Calculations with BLYP in SIESTA give the formation energy and Fermi velocity of the 8 crystals that contain nickel shown in the table.

```
crystal,formation energy (eV/atom),mean Fermi velocity (×10⁵ m/s)
TiAlNiCu (F-43m),-0.49,3.095
NiSi (NiAs type),-0.25,6.788
NiSi (CsCl type),0.00,6.537
CoNi (NiAs type),0.00,3.056
NiSi (P6_3/mmc),0.02,6.355
NiH (rock salt),0.03,3.860
NiCu (P4/mmm),0.06,2.767
NiSi (zinc blende),0.18,8.014
```

The formation energy of these crystals shows no clear dependence on their Fermi velocity.